**Ionisation energy and electron affinity of sheets that contain sulfur: calculated values**

The table below gives the ionisation energy and electron affinity of 16 sheets that contain sulfur, calculated with PBE0@PBE in GPAW. The calculations used crystal structures that had previously been relaxed with PBE.

```
crystal     ionisation energy (eV)  electron affinity (eV)
Ge4TeS3                        5.1                    2.74
GeS                            5.9                    2.74
Al2SeS                         6.1                    2.87
Ga2SeS                         6.3                    3.08
In2SeS                         6.4                    3.17
MoS2                           6.5                    3.62
GaInS2                         7.2                    3.81
InS                            7.2                    4.11
Sb4Te2Se3S                     5.7                    4.29
Hf3Se2S4                       6.8                    4.37
Hf2Se3S                        6.5                    4.39
Bi4Te2Se3S                     6.3                    4.48
SnS2                           7.7                    4.67
Bi4Se3S3                       6.9                    4.78
Sn2Se3S                        6.9                    4.84
Bi2S3                          7.2                    4.90
```

For In2SeS and Hf2Se3S, the ionisation energy hardly differs (6.4 eV against 6.5 eV), while the electron affinity differs clearly (3.17 eV against 4.39 eV). Crystals with a higher ionisation energy tend, on the whole, to have a larger electron affinity as well. For GaInS2 and Bi4Te2Se3S the tendency is reversed. The ionisation energy is 7.2 eV for GaInS2 and 6.3 eV for Bi4Te2Se3S, while the electron affinity is 3.81 eV and 4.48 eV, so that the electron affinity of GaInS2 is smaller despite its higher ionisation energy. Averaged over the 3 crystals that contain bismuth, the electron affinity is 4.72 eV. For the remaining crystals it is 3.75 eV.